### Table of change in volume per atom and distance to the site's neighbours for point defects in crystals that contain indium

Listed below are 12 point defects in crystals that contain indium with their change in volume per atom and distance to the site's neighbours. All values were calculated with PET-OMat-S in UPET 0.3.1.

```
crystal       crystal structure                                            defect  change in volume (%)  mean distance to neighbours (Å)
Al4GaInN6                    Cm                                           8.33% S                  5.11                            2.301
Cs2InAgCl6                Fm-3m                                          8.33% Se                  2.15                            2.621
Al2In3AsP4                   Cm                        Pb-doped, cell of 30 atoms                  1.02                            2.692
Sc6AlInN8                  Pmmm                                           6.25% C                  0.88                            2.237
Al2In3Sb3As2                R3m                        Cd-doped, cell of 30 atoms                  0.80                            2.802
InAlSb2                     R3m  14.3% Cd, −1% biaxial strain in the (0001) plane                  0.59                            2.814
ScIn3N4                   Pm-3m                                           6.25% C                  0.57                            2.324
LaIn3                Cu3Au type                                          8.33% Sb                  0.47                            3.407
Zn2InAgSe4                   Cm                        Cd-doped, cell of 32 atoms                 -0.24                            2.659
AlInCdO4                    R3m                        Ag-doped, cell of 28 atoms                 -0.34                            2.226
Ga5In2P7                    R3m                                            20% Zn                 -0.48                            2.403
AlIn4As2P3                  R3m                                           16.7% C                 -2.34                            2.516
```

The largest distance to the site's neighbours in the table is found for LaIn3 with 8.33% Sb (3.407 Å), and the smallest for Ag-doped AlInCdO4 (2.226 Å). In this table, the change in volume per atom does not follow the distance to the site's neighbours in any clear way. A clear difference in change in volume per atom (5.11 % against 0.57 %) is found between Al4GaInN6 with 8.33% S and ScIn3N4 with 6.25% C, even though their distances to the site's neighbours (2.301 Å and 2.324 Å) are close.